### Crystals of two elements: c-axis Drude plasma energy and volume per atom

For 10 crystals of two elements I calculated the c-axis Drude plasma energy and volume per atom with r2SCAN, running the calculations in the unnamed plane-wave code. The table lists the results.

```json
[
  {"crystal": "MgB2 (P6/mmm)", "c-axis Drude plasma energy (eV)": 6.7, "volume per atom (Å³)": 9.55},
  {"crystal": "AlCu3 (P-6m2)", "c-axis Drude plasma energy (eV)": 7.4, "volume per atom (Å³)": 12.32},
  {"crystal": "Pd3Pt (P-6m2)", "c-axis Drude plasma energy (eV)": 5.1, "volume per atom (Å³)": 15.08},
  {"crystal": "NbPd2 (I4/mmm)", "c-axis Drude plasma energy (eV)": 4.5, "volume per atom (Å³)": 15.90},
  {"crystal": "Pt3Si2 (P-3m1)", "c-axis Drude plasma energy (eV)": 6.3, "volume per atom (Å³)": 16.02},
  {"crystal": "Ga3Pt2 (P-3m1)", "c-axis Drude plasma energy (eV)": 4.1, "volume per atom (Å³)": 16.36},
  {"crystal": "Hf2C (CdI2 type)", "c-axis Drude plasma energy (eV)": 2.9, "volume per atom (Å³)": 16.46},
  {"crystal": "TiAl (WC type)", "c-axis Drude plasma energy (eV)": 3.6, "volume per atom (Å³)": 16.51},
  {"crystal": "Zr2Si (I4/mcm)", "c-axis Drude plasma energy (eV)": 4.7, "volume per atom (Å³)": 19.40},
  {"crystal": "CsN2 (I4/mmm)", "c-axis Drude plasma energy (eV)": 4.2, "volume per atom (Å³)": 25.84}
]
```

In this table AlCu3 reaches the highest c-axis Drude plasma energy, 7.4 eV, while Hf2C has the lowest c-axis Drude plasma energy, 2.9 eV. The volume per atom and the c-axis Drude plasma energy tend to run against each other: where the volume per atom is larger, the c-axis Drude plasma energy is mostly lower. Compare Zr2Si with Ga3Pt2. With 19.40 Å³ against 16.36 Å³, Zr2Si has a larger volume per atom, yet its c-axis Drude plasma energy of 4.7 eV is higher than the 4.1 eV of Ga3Pt2. CsN2 is a further exception when compared with Hf2C. Its volume per atom of 25.84 Å³ is larger than the 16.46 Å³ of Hf2C, and still its c-axis Drude plasma energy of 4.2 eV is higher than the 2.9 eV of Hf2C.